## Change in volume per atom and gap between filled and empty levels of caesium-doped crystals

I calculated the change in volume per atom and gap between filled and empty levels of 13 caesium-doped crystals with PBEsol, using VASP 6.6.1, and the table lists the results.

```
crystal	crystal structure	defect	change in volume (%)	gap between filled and empty levels (eV)
K2PtCl6	Fm-3m	Cs-doped, cell of 36 atoms	1.9	1.7
K2NaCl3	P-3m1	Cs-doped, cell of 24 atoms	3.2	4.9
KCl	rock salt	Cs-doped, cell of 32 atoms	2.4	5.0
RbMo3Te3	P6_3/m	Cs-doped, cell of 28 atoms	1.5	0.0
K2SnCl6	P2_1/c	Cs-doped, cell of 36 atoms	1.2	2.8
Rb2ZnNiCl6	P-3m1	Cs-doped, cell of 30 atoms	1.1	1.2
K3NaS2O8	P-3m1	Cs-doped, cell of 42 atoms	3.3	5.4
CaClF	P4/nmm	Cs-doped, cell of 24 atoms	8.3	0.0
RbYS2	R-3m	Cs-doped, cell of 28 atoms	1.0	2.1
AgCl	rock salt	Cs-doped, cell of 32 atoms	9.6	1.0
Rb2Pt3S4	Fmmm	Cs-doped, cell of 36 atoms	1.0	1.4
BaSr3F8	Pm-3m	Cs-doped, cell of 24 atoms	5.1	0.0
Ba3Si4	P4_2/mnm	Cs-doped, cell of 28 atoms	1.2	0.0
```

Knowing the gap between filled and empty levels of a crystal in this table tells little about its change in volume per atom. Taking only the 5 crystals that contain potassium, I get a mean gap between filled and empty levels of 4.0 eV. For the rest the mean is 0.7 eV.